For 8 crystals of space group R-3m, I calculated the Fermi velocities with LDA in ABINIT, and the results are in the table below. Relaxation of the structures was done earlier, with PBEsol. The mean atomic mass in the table is not a calculated result. It follows directly from the formula.

| crystal | mean atomic mass (u) | mean Fermi velocity (×10⁵ m/s) |
|---|---|---|
| InAuO2 | 85.9 | 1.922 |
| PtRh | 149.0 | 4.334 |
| Al3Ni | 34.9 | 6.798 |
| AgInTe2 | 119.5 | 6.879 |
| AgSbTe2 | 121.2 | 7.513 |
| TlBi | 206.7 | 9.511 |
| Al3Ag | 47.2 | 11.121 |
| Al3Cu | 36.1 | 11.266 |

In terms of Fermi velocity, the range runs from 1.922 ×10⁵ m/s for InAuO2 up to 11.266 ×10⁵ m/s for Al3Cu. As far as this table goes, knowing the Fermi velocity tells you little about the mean atomic mass.